### Band gap and mean nearest-neighbour distance of crystals that contain oxygen

The following table collects band gap and mean nearest-neighbour distance for 9 crystals that contain oxygen. These are calculated values, obtained with r2SCAN using the unnamed code. Unlike the other columns, the mean atomic mass does not come from the calculations but from the formula of each crystal.

| crystal | band gap (eV) | mean nearest-neighbour distance (Å) | mean atomic mass (u) |
|---|---|---|---|
| TiSiO4 (P2_1) | 4.6 | 1.6478 | 23.3 |
| MgTiO3 (C2/m) | 3.3 | 1.8949 | 24.0 |
| Ba2CuP2O8 (C2/m) | 1.4 | 1.7375 | 40.6 |
| Zr3SnO8 (Immm) | 3.2 | 2.0812 | 43.4 |
| YScTaNbO8 (P2) | 4.2 | 1.9592 | 44.6 |
| TaAlO4 (Pbcn) | 3.9 | 1.8863 | 45.3 |
| Zn3CdO4 (P4/mmm) | 0.5 | 2.0883 | 46.6 |
| BaLiLaTeO6 (F-43m) | 3.9 | 2.1168 | 50.7 |
| NaLiBi2O6 (R32) | 0.8 | 2.0768 | 54.4 |

Crystals with a higher mean atomic mass tend to have a larger mean nearest-neighbour distance as well. TaAlO4 and Zr3SnO8 are one example that goes against this tendency. TaAlO4 has the higher mean atomic mass (45.3 u against 43.4 u), but its mean nearest-neighbour distance is smaller: 1.8863 Å against 2.0812 Å. Among the crystals in the table, BaLiLaTeO6 has the largest mean nearest-neighbour distance (2.1168 Å), and TiSiO4 has the smallest mean nearest-neighbour distance (1.6478 Å).